### Results for crystals of space group P4/mmm that contain tin: density and mean nearest-neighbour distance

Listed here are density and mean nearest-neighbour distance for 15 crystals of space group P4/mmm that contain tin. They were obtained from calculations with MACE at the MACE-MPA-0 level. The mean atomic mass is not a calculated quantity. It follows directly from the chemical formula. Whether each of these crystals can be synthesised is not shown by calculations of this kind, and some are known only on paper.

| crystal | mean atomic mass (u) | density (g/cm³) | mean nearest-neighbour distance (Å) |
|---|---|---|---|
| InSnTe2 | 122.18 | 6.3 | 3.1733 |
| LuPtSn2 | 151.87 | 11.7 | 3.1099 |
| K2HgSnBr6 | 87.69 | 3.9 | 3.0600 |
| Ge2SnTe3 | 107.80 | 6.2 | 3.0295 |
| K2SrSnCl6 | 49.72 | 2.3 | 3.0290 |
| GeSn3Se4 | 93.08 | 5.9 | 2.9223 |
| Zn3SnTe4 | 103.16 | 6.5 | 2.8749 |
| TiVCo4Sn2 | 71.50 | 8.7 | 2.6078 |
| ZrGe2SnO6 | 45.12 | 5.4 | 2.2054 |
| BaFeSn2O6 | 52.66 | 6.3 | 2.2020 |
| Hf3SnO8 | 65.18 | 9.9 | 2.1995 |
| Mg2ZrSnO6 | 35.45 | 4.3 | 2.1759 |
| Mg2HfSnO6 | 44.18 | 5.6 | 2.1707 |
| La2MgSnO6 | 51.68 | 6.6 | 2.1407 |
| Mg2TiSnO6 | 31.12 | 4.2 | 2.0716 |

- There is a tendency for the mean nearest-neighbour distance to be larger in crystals whose mean atomic mass is higher, with some exceptions.
- A counterexample is TiVCo4Sn2 against K2SrSnCl6: its mean atomic mass is higher (71.50 u against 49.72 u), but its mean nearest-neighbour distance of 2.6078 Å is smaller than the 3.0290 Å of K2SrSnCl6.
- Replacing one element by the next one down its group does not shift the mean nearest-neighbour distance in a consistent direction: Mg2TiSnO6 2.0716 Å, Mg2ZrSnO6 2.1759 Å, Mg2HfSnO6 2.1707 Å.